The table lists the maximum atomic spin moment and density of states near the Fermi level of 9 crystals of space group P6/mmm. All values were calculated with PBE in CP2K 2026.2. The structures were relaxed with a different method, PBEsol, before these calculations.

| crystal | max. spin moment of an atom (μB) | DOS within 0.2 eV of the Fermi level (states/eV per atom) |
|---|---|---|
| LaTiPb4 | 0.000 | 1.34 |
| YRu3Pb2 | 0.000 | 1.17 |
| AlCo | 0.705 | 1.12 |
| YRu3Sn2 | 0.000 | 1.11 |
| YNi5 | 0.345 | 0.97 |
| LaNi5 | 0.334 | 0.90 |
| LuCo3Ag2 | 1.521 | 0.81 |
| CrB2 | 1.408 | 0.77 |
| FeGe | 1.516 | 0.71 |

The density of states near the Fermi level is highest for LaTiPb4, at 1.34 states/eV per atom, and lowest for FeGe, at 0.71 states/eV per atom. There is a broad trend in the table. A larger maximum atomic spin moment tends to go with a lower density of states near the Fermi level, though not in every case. Not every crystal fits. AlCo has the larger maximum atomic spin moment (0.705 μB, against 0.334 μB for LaNi5) but the higher density of states near the Fermi level (1.12 states/eV per atom, against 0.90 states/eV per atom).